## Change in volume per atom and substitution energy for a set of point defects in crystals that contain carbon

The table below lists the change in volume per atom and substitution energy of 11 point defects in crystals that contain carbon, all calculated with LDA in VASP 6.6.1.

| crystal | crystal structure | defect | change in volume (%) | substitution energy (eV) |
|---|---|---|---|---|
| TaNb2C3 | Immm | Bi-doped, +2% biaxial strain in the (001) plane, cell of 30 atoms | 1.37 | 7.1 |
| Zr4CdSnC2 | P-6m2 | Bi-doped, cell of 32 atoms | 0.39 | 0.5 |
| TiTaNbC3 | P3m1 | Sn-doped, cell of 24 atoms | 1.51 | 5.9 |
| HfC | rock salt | Zr-doped, cell of 32 atoms | 0.29 | 0.2 |
| SiC | zinc blende | Sn-doped, cell of 54 atoms | 1.72 | 3.0 |
| MoSiC2 | P3m1 | N-doped, cell of 32 atoms | -0.32 | -2.2 |
| Si4SnC5 | R3m | N-doped, cell of 40 atoms | -0.15 | -0.4 |
| Si3GeSnC3 | P3m1 | Ga-doped, cell of 32 atoms | -0.65 | -0.2 |
| HfTi2CN2 | P-3m1 | W-doped, cell of 24 atoms | 0.27 | 2.4 |
| NbSiC2 | P6_3mc | Ta-doped, cell of 32 atoms | 0.04 | -0.1 |
| HfSiC2 | R3m | N-doped, cell of 28 atoms | -0.73 | -1.9 |

Crystals with a larger change in volume per atom tend to have a higher substitution energy as well. Contrary to this tendency, Sn-doped SiC has a larger change in volume per atom than Bi-doped TaNb2C3 (1.72 % against 1.37 %), while its substitution energy is lower (3.0 eV against 7.1 eV). If we split the table into the 3 crystals that contain niobium and the remaining ones, the mean change in volume per atom is 0.97 % for the first group and 0.10 % for the second. The change in volume per atom ranges from -0.73 % for N-doped HfSiC2 up to 1.72 % for Sn-doped SiC. The defect energies are for neutral defects, with atoms exchanged with the pure elements.